## Minimum direct gaps of crystals of three elements

For 15 crystals of three elements, the minimum direct gaps were calculated with PBE using FLEUR MaX-R8.1. The results are collected in the following table. Mean atomic masses are also listed. They follow from the formula of each crystal rather than from the calculations.

\begin{tabular}{lrrr}
\hline
crystal & structure & mean atomic mass (u) & minimum direct gap (eV) \\
\hline
BaSrF4 & P4/mmm & 50.16 & 6.68 \\
La5YO9 & P3m1 & 61.83 & 3.87 \\
LaInO3 & Pnma & 60.35 & 2.73 \\
Hf3GeO8 & C2/m & 61.34 & 2.33 \\
ZrTi3O8 & C222 & 30.23 & 2.24 \\
CsNaSe & P4/nmm & 78.29 & 2.13 \\
CdPbS2 & P3m1 & 95.93 & 1.90 \\
Rb2NiF6 & Fm-3m & 38.18 & 1.77 \\
ZrSiO4 & Cmmm & 30.55 & 1.41 \\
TiSiO4 & Cmmm & 23.32 & 1.08 \\
GaIn3P4 & P-43m & 67.26 & 0.62 \\
CrFeO3 & R3c & 31.17 & 0.61 \\
NbCuO3 & R-3c & 40.89 & 0.37 \\
Cd4Te3Se & P3m1 & 113.93 & 0.32 \\
Cd3Te2Se & P3m1 & 111.90 & 0.25 \\
\hline
\end{tabular}

No clear relation between minimum direct gap and mean atomic mass can be seen in this table.